**Calculated elastic constant C12, volume per atom, elastic constant C13 and elastic constant C11 of crystals that contain gallium**

This table lists 11 crystals that contain gallium together with their elastic constant C12, volume per atom, elastic constant C13 and elastic constant C11, each computed with PET-OMat-S as implemented in UPET.

| crystal | structure | C12 (GPa) | volume per atom (Å³) | C13 (GPa) | C11 (GPa) |
|---|---|---|---|---|---|
| Rb2GaTlCl6 | P4/mmm | 13.1 | 31.531 | 11.5 | 38.1 |
| SrLiGaP2 | I-4m2 | 7.7 | 20.049 | 23.9 | 136.2 |
| GaIn2P3 | P3m1 | 38.7 | 24.579 | 32.4 | 112.3 |
| GaAuS2 | R-3m | 36.0 | 20.962 | 44.9 | 80.6 |
| GaCuSn | I4mm | 51.3 | 18.898 | 46.9 | 76.2 |
| Al2Ga2PdGe | R3m | 70.8 | 18.923 | 47.8 | 109.5 |
| GaAg3Au3Sb | R3m | 106.1 | 18.988 | 67.8 | 92.3 |
| GaFe6Si | R-3m | 112.0 | 11.364 | 76.7 | 300.1 |
| Ga2FeF9 | P-3m1 | 57.7 | 14.301 | 83.8 | 169.4 |
| Al5GaN6 | P31m | 122.0 | 10.814 | 87.6 | 368.6 |
| GaCuRe2 | P4/mmm | 222.5 | 13.885 | 220.1 | 243.4 |

In broad terms, the elastic constant C13 tends to be lower where the volume per atom is larger. Comparing GaAg3Au3Sb with GaCuSn illustrates a departure from the trend. With a volume per atom of 18.988 Å³ against 18.898 Å³, GaAg3Au3Sb might be expected to follow the pattern, yet its elastic constant C13 of 67.8 GPa is higher than the 46.9 GPa found for GaCuSn. The volume per atom is largest for Rb2GaTlCl6, at 31.531 Å³, and smallest for Al5GaN6, at 10.814 Å³.